In this experiment the shear modulus, Poisson's ratio and transverse speed of sound of 7 crystals that contain aluminium were computed with optB88-vdW, and CP2K was used for all runs. The table collects the results.

| crystal | structure | shear modulus (GPa) | Poisson's ratio | transverse speed of sound (km/s) |
|---|---|---|---|---|
| AlAg3 | Cu3Au type | 25.18 | 0.3728 | 1.74 |
| AlIn2Sb2P | I-4m2 | 24.53 | 0.2746 | 2.28 |
| La2AlSi | Amm2 | 35.14 | 0.2399 | 2.65 |
| Al2Ga2Sb3P | Cmm2 | 32.20 | 0.2431 | 2.70 |
| Al3GaSb3P | R3m | 33.03 | 0.2452 | 2.84 |
| AlRu | CsCl type | 103.03 | 0.2804 | 3.62 |
| InAlN2 | P3m1 | 75.30 | 0.2847 | 3.78 |

Of all crystals in the table, AlRu has the highest shear modulus, at 103.03 GPa, and AlIn2Sb2P the lowest, at 24.53 GPa. As a rule, where the transverse speed of sound is higher, the shear modulus is higher too. The tendency does not hold for AlIn2Sb2P compared with AlAg3. With 2.28 km/s its transverse speed of sound is higher than the 1.74 km/s of AlAg3, while its shear modulus of 24.53 GPa is lower than 25.18 GPa. If only the 3 crystals that contain phosphorus are taken, the mean shear modulus is 29.92 GPa. For the crystals that remain it is 59.66 GPa.